Calculations with optB88-vdW in CP2K gave the formation energy, density and volume per atom listed here. The table holds 11 crystals of two elements. The mean atomic mass does not depend on the method. It follows from the formula.

| crystal | structure | mean atomic mass (u) | formation energy (eV/atom) | density (g/cm³) | volume per atom (Å³) |
|---|---|---|---|---|---|
| TaW3 | Ama2 | 183.1 | 0.0460 | 18.073 | 16.825 |
| Ta3Mo2 | R-3m | 146.9 | −0.1813 | 14.264 | 17.107 |
| PtS2 | Pa-3 | 86.4 | −0.3343 | 8.227 | 17.440 |
| Sr2Pb3 | P4/mbm | 159.4 | −0.5010 | 7.272 | 36.392 |
| TaAl3 | I4/mmm | 65.5 | −0.2259 | 6.790 | 16.012 |
| Ge7Pb3 | Cm | 113.0 | 0.1548 | 6.314 | 29.721 |
| NaPb | R-3m | 115.1 | −0.1238 | 6.278 | 30.441 |
| B6Bi | R-3m | 39.1 | 0.1966 | 5.935 | 10.945 |
| ScN | rock salt | 29.5 | −2.2765 | 4.288 | 11.417 |
| HfCl4 | C2/c | 64.1 | −2.1544 | 4.050 | 26.264 |
| CaGe2 | I4/mmm | 61.8 | −0.2824 | 4.018 | 25.534 |

There is a tendency here. A higher density mostly means a higher mean atomic mass. Compare PtS2 with NaPb. PtS2 has the higher density: 8.227 g/cm³ against 6.278 g/cm³. Its mean atomic mass is lower, though: 86.4 u against 115.1 u. Compare NaPb and PtS2. The atoms of NaPb are heavier, but each takes up 30.441 Å³, while in PtS2 each takes up 17.440 Å³. Density equals mean atomic mass over volume per atom. So the larger volume makes NaPb the less dense crystal. B6Bi versus HfCl4 is likewise an exception. Density: 5.935 g/cm³ for B6Bi, 4.050 g/cm³ for HfCl4. So B6Bi has the higher density. Mean atomic mass: 39.1 u for B6Bi, 64.1 u for HfCl4. So its mean atomic mass is lower. The volume per atom of HfCl4 is 26.264 Å³. For B6Bi it is 10.945 Å³. This is why HfCl4 is the less dense crystal, even with the heavier atoms. Density depends only on mass and volume per atom. Split the table in two. The 3 crystals that contain tantalum have a mean density of 13.042 g/cm³. The rest have a mean of 5.798 g/cm³.